The table lists mean nearest-neighbour distance and maximum atomic spin moment for 13 crystals that contain gold, calculated at the PBE level with the unnamed plane-wave code. The mean atomic mass needs no calculation of the crystal and is derived from the formula alone.

| crystal | structure | mean nearest-neighbour distance (Å) | mean atomic mass (u) | max. spin moment of an atom (μB) |
|---|---|---|---|---|
| Co3NiAu2Sn2 | Fmmm | 2.70 | 108.4 | 0.57 |
| Co2AuSn | P4/mmm | 2.71 | 108.4 | 0.72 |
| Co2Au3 | R-3m | 2.71 | 141.8 | 1.89 |
| Co2Au4Pd3Sb3 | P3m1 | 2.59 | 132.5 | 2.04 |
| Cr2CoAuO4 | C2/m | 1.97 | 53.0 | 2.39 |
| Mn6InAuC2 | P4/mmm | 2.13 | 66.5 | 2.51 |
| FeNi4Au2 | R-3m | 2.57 | 97.8 | 2.86 |
| Fe3CoAuPd | Amm2 | 2.57 | 88.3 | 2.88 |
| FeCo2Au4 | R-3m | 2.72 | 137.4 | 2.92 |
| FeCuAuPt | Pmm2 | 2.67 | 127.9 | 3.09 |
| FeAuTeO | Cmme | 2.43 | 99.1 | 3.17 |
| Mn2Au | I4/mmm | 2.71 | 102.3 | 3.35 |
| MnAuSb | I-4m2 | 2.79 | 124.6 | 4.15 |

- Among these crystals, the largest mean nearest-neighbour distance belongs to MnAuSb and the smallest mean nearest-neighbour distance to Cr2CoAuO4.
- The mean nearest-neighbour distance tends to follow the mean atomic mass: a higher mean atomic mass usually comes with a larger mean nearest-neighbour distance.
- Co2Au4Pd3Sb3 and Mn2Au go against this tendency: Co2Au4Pd3Sb3 has the higher mean atomic mass (132.5 u against 102.3 u), yet its mean nearest-neighbour distance is smaller (2.59 Å against 2.71 Å).